The table lists the elastic constant C11, effective hole mass, shear modulus and elastic constant C12 of 9 crystals that contain zirconium, calculated with PBE+D3(BJ) in VASP.

```
crystal    structure  C11 (GPa)  hole mass (mₑ)  shear modulus (GPa)  C12 (GPa)
ZrPtS4          P3m1        158           1.152                   27         41
ZrHf3P4I4       P3m1         99           1.052                   24         22
Zr3HfP4I4       P3m1         96           1.050                   24         21
ZrSnS4         P-3m1        133           0.690                   25         30
ZrHfS4         P-3m1        143           0.636                   29         27
ZrS2       CdI2 type        138           0.625                   28         27
Zr3SeS5         P3m1        133           0.304                   28         26
Zr2HfSeS5       P3m1        136           0.303                   28         27
ZrHfSeS3        P3m1        136           0.298                   28         26
```

Crystals with a larger effective hole mass tend to have a lower shear modulus. One counterexample is ZrHfS4, whose effective hole mass of 0.636 mₑ is larger than that of Zr2HfSeS5 (0.303 mₑ), although its shear modulus, 29 GPa, is higher than the 28 GPa of Zr2HfSeS5. Of the crystals in the table, ZrPtS4 has the largest effective hole mass at 1.152 mₑ, and ZrHfSeS3 has the smallest, at 0.298 mₑ. On average, the effective hole mass is 0.302 mₑ for the 3 crystals that contain selenium and 0.867 mₑ for the rest.